Net spin moment per atom and degree of spin polarisation near the Fermi level of crystals that contain cobalt

For 9 crystals that contain cobalt, net spin moment per atom and degree of spin polarisation near the Fermi level as calculated with LDA using VASP 6.6.1.

| crystal | structure | net moment per atom (μB) | degree of spin polarisation (%) |
|---|---|---|---|
| Al2Co3Ru3 | P-6m2 | 0.38 | 5 |
| CoSb | P6/mmm | 0.13 | 12 |
| CoNi4Pt2Ru | Pmmm | 0.28 | 27 |
| Co3Ge2 | P-6m2 | 0.22 | 28 |
| FeCo5Pd2 | P3m1 | 1.34 | 32 |
| Co3Pd3Sn2 | R3m | 0.45 | 56 |
| InCoNi | P3m1 | 0.41 | 59 |
| FeCoRhSi | F-43m | 1.04 | 66 |
| Co4Ni3Cu | Pmmm | 1.00 | 70 |

Of all entries, Co4Ni3Cu has the highest degree of spin polarisation near the Fermi level and Al2Co3Ru3 the lowest degree of spin polarisation near the Fermi level, with 70 % and 5 %. Degree of spin polarisation near the Fermi level and net spin moment per atom tend to rise together in this table. An exception is Co3Ge2: its degree of spin polarisation near the Fermi level is higher than that of Al2Co3Ru3 (28 % against 5 %), yet its net spin moment per atom is smaller (0.22 μB against 0.38 μB).